The values of density and mean nearest-neighbour distance shown here for 13 crystals of space group P3m1 that contain selenium were obtained from calculations with r2SCAN+rVV10, run in VASP.

\begin{tabular}{lrr}
\hline
crystal & density (g/cm³) & mean nearest-neighbour distance (Å) \\
\hline
Mo2SeS3 & 5.44 & 2.426 \\
GaGeBi3Se7 & 6.95 & 2.784 \\
W2SeS3 & 8.05 & 2.427 \\
WSnSe4 & 7.20 & 2.623 \\
ZrMoTeSe3 & 6.33 & 2.653 \\
Mo2TeSe3 & 7.04 & 2.567 \\
V4Te7Se & 6.37 & 2.677 \\
HgCdSe2 & 6.76 & 2.655 \\
Li4Se3S & 3.35 & 2.517 \\
TaPt2Te3Se3 & 8.97 & 2.620 \\
MgCdHgSe3 & 5.70 & 2.610 \\
PtWSe4 & 8.81 & 2.529 \\
Mo2Te2SeS & 6.93 & 2.591 \\
\hline
\end{tabular}

- In density, the table spans from Li4Se3S, at 3.35 g/cm³, up to TaPt2Te3Se3, at 8.97 g/cm³.
- Sorting the crystals by mean nearest-neighbour distance does not bring any clear order into their densities.
- The 3 crystals that contain tungsten have a mean density of 8.02 g/cm³, compared with 6.38 g/cm³ for the others.
- Although the mean nearest-neighbour distance of Mo2SeS3 (2.426 Å) is close to that of W2SeS3 (2.427 Å), the two differ noticeably in density, with 5.44 g/cm³ against 8.05 g/cm³.